**Computed maximum zone-centre phonon frequency without LO shift, transverse speed of sound and longitudinal speed of sound for crystals that contain tin**

Using MACE-MPA-0 in MACE, we computed the maximum zone-centre phonon frequency without LO shift, transverse speed of sound and longitudinal speed of sound of 18 crystals that contain tin. The table summarizes what came out.

| crystal | structure | max. phonon at Γ, no LO shift (cm⁻¹) | transverse speed of sound (km/s) | longitudinal speed of sound (km/s) |
|---|---|---|---|---|
| Si4SnC5 | Imm2 | 813.66 | 5.676 | 9.5 |
| Zn2SiSnN4 | Pc | 770.67 | 3.669 | 6.7 |
| Si8Ge3Sn | P3m1 | 414.21 | 3.432 | 6.1 |
| SiSnN2O | Cc | 903.47 | 3.273 | 5.6 |
| SrAl2SnO6 | P4/mmm | 709.46 | 3.047 | 6.5 |
| LaNbSn2O6 | C2/m | 716.50 | 2.536 | 4.7 |
| NaLaSn2O6 | C2/m | 694.75 | 2.433 | 4.3 |
| Ba10Al10InSn | Pmm2 | 267.27 | 2.064 | 3.6 |
| Zn3CdSiSnO8 | R3m | 721.63 | 2.048 | 5.6 |
| Sn2As2O7 | P2_1/c | 862.41 | 1.981 | 3.1 |
| ZnSnCl6 | R-3 | 307.33 | 1.973 | 3.3 |
| CaLi4HgSn2 | R-3m | 317.72 | 1.915 | 3.2 |
| PdSnSe | P2_13 | 171.17 | 1.817 | 3.7 |
| NiAuSnSb | P3m1 | 190.88 | 1.771 | 3.6 |
| CaLi4ZnSn2 | R-3m | 336.54 | 1.624 | 3.3 |
| YPdSn | half-Heusler | 136.80 | 1.609 | 3.6 |
| Ge5Sn2Pb3 | I-4m2 | 177.88 | 1.438 | 2.8 |
| HfAg5Sn2 | Pmm2 | 148.19 | 1.260 | 3.2 |

Sorting by longitudinal speed of sound and by transverse speed of sound gives broadly similar orders, since crystals with a higher longitudinal speed of sound tend to have a higher transverse speed of sound. When YPdSn and Sn2As2O7 are compared, the tendency is reversed: YPdSn has the higher longitudinal speed of sound, 3.6 km/s against 3.1 km/s, yet its transverse speed of sound is lower, 1.609 km/s against 1.981 km/s.